The table lists the band gap, ionisation energy and electron affinity of 6 films that contain calcium, calculated with LAK in VASP 6.6.1. The crystal structures used here had previously been relaxed with PBE.

```
crystal          crystal structure                     film  band gap (eV)  ionisation energy (eV)  electron affinity (eV)
CaGaGeH(11-20)                P3m1                    6.2 Å            0.6                    4.25                   3.678
Ca3Pb2Br10(001)                  –  11 Å, Pb at the surface            3.4                    6.47                   3.032
CaMgC4(010)                     Cm                    7.4 Å            3.3                    6.32                   2.975
CaMgF4(010)                   Cmmm                   10.7 Å            6.1                    8.52                   2.388
CaBr2(001)                       –  11 Å, Ca at the surface            4.7                    6.75                   2.035
CaPbO2(100)                   Pmma                    4.9 Å            2.5                    3.81                   1.350
```

No crystal in the table exceeds the ionisation energy of CaMgF4(010) (8.52 eV), and none falls below that of CaPbO2(100) (3.81 eV). A larger band gap is, for most entries, accompanied by a higher ionisation energy. CaPbO2(100) and CaGaGeH(11-20) run counter to this tendency. With 2.5 eV, CaPbO2(100) has a larger band gap than CaGaGeH(11-20) with 0.6 eV, but a lower ionisation energy: 3.81 eV compared with 4.25 eV.